The table lists the shear modulus, mean nearest-neighbour distance and Grüneisen parameter of 12 crystals of space group I4_1/amd, calculated with PBEsol in VASP.

| crystal | shear modulus (GPa) | mean nearest-neighbour distance (Å) | Grüneisen parameter at 300 K |
|---|---|---|---|
| WB | 217 | 2.10 | 1.93 |
| MoB | 218 | 2.08 | 1.73 |
| CrB | 244 | 1.95 | 1.52 |
| LiAg | 21 | 2.77 | 1.43 |
| TiAl | 55 | 2.70 | 1.37 |
| SrCu2O2 | 29 | 1.95 | 1.17 |
| ZrCO4 | 112 | 1.53 | 1.03 |
| SnSiO4 | 90 | 1.71 | 0.94 |
| LuPO4 | 72 | 1.67 | 0.86 |
| HfSiO4 | 111 | 1.71 | 0.74 |
| YAsO4 | 57 | 1.81 | 0.67 |
| LaVO4 | 35 | 1.84 | 0.53 |

Across the table, the mean nearest-neighbour distance tends to be larger in crystals whose Grüneisen parameter is larger. ZrCO4 and LaVO4 go against this tendency. The Grüneisen parameter of ZrCO4 is larger (1.03 against 0.53), yet its mean nearest-neighbour distance is smaller: 1.53 Å against 1.84 Å. The Grüneisen parameter is largest for WB (1.93) and smallest for LaVO4 (0.53). In CrB 1.52, MoB 1.73, WB 1.93, only one element changes, down its group, and the Grüneisen parameter grows with every step. Averaged over the 3 crystals that contain boron, the Grüneisen parameter is 1.73. For the rest it is 0.97.